The following table gives density and volume per atom for 8 crystals of space group Cmmm. The values were obtained from PBE calculations performed with the unnamed plane-wave code. The mean atomic mass is not a calculated result but follows directly from the chemical formula.

```
crystal  density (g/cm³)  mean atomic mass (u)  volume per atom (Å³)
BP                  2.56                    21                  13.6
Sr5AlO2             3.77                    62                  27.4
Li                  0.57                     7                  20.3
ScSbTe3             4.52                   110                  40.4
Ga3InP4             5.11                    56                  18.2
GaB3                3.69                    26                  11.5
Be2B3               2.19                    10                   7.7
Se                  5.78                    79                  22.7
```

In general, the mean atomic mass is higher where the volume per atom is larger, although the trend is not strict. The tendency does not hold for Li compared with GaB3. Although the volume per atom of Li is larger, 20.3 Å³ as opposed to 11.5 Å³, its mean atomic mass of 7 u is lower than the 26 u of GaB3. Averaged over the 3 crystals that contain boron, the volume per atom is 10.9 Å³. For the remaining crystals the mean is 25.8 Å³.